Computed band gaps for crystals of space group C2 that contain oxygen

This entry gives the calculated band gaps for 11 crystals of space group C2 that contain oxygen, obtained with RPBE in SIESTA 5.4.2. The crystal structures come from an earlier relaxation with a different method, PBEsol. The mean atomic mass does not come from the calculations. It follows from the formula.

| crystal | mean atomic mass (u) | band gap (eV) |
|---|---|---|
| Si3CO8 | 18.69 | 6.123 |
| TiSiO4 | 23.32 | 3.897 |
| Si3GeO8 | 23.74 | 4.847 |
| Ge3CO8 | 29.82 | 3.551 |
| CdSi2GeO7 | 32.11 | 3.238 |
| CdSi2SnO7 | 36.30 | 2.920 |
| Sn3CO8 | 41.34 | 1.094 |
| HfCdSi2O7 | 41.73 | 4.009 |
| CdSi2PbO7 | 44.34 | 1.331 |
| LaYTa2O8 | 59.81 | 4.056 |
| LuYTa2O8 | 62.81 | 4.083 |

The table reveals no clear link between the mean atomic mass and the band gap. The band gap drops steadily along Si3CO8 6.123 eV, Ge3CO8 3.551 eV, Sn3CO8 1.094 eV, where a single element descends its group. With mean atomic masses of 41.34 u and 41.73 u, Sn3CO8 and HfCdSi2O7 are close in mean atomic mass. Their band gaps, 1.094 eV and 4.009 eV, are not. Si3CO8 shows the largest band gap in the table, at 6.123 eV, while Sn3CO8 shows the smallest band gap, at 1.094 eV.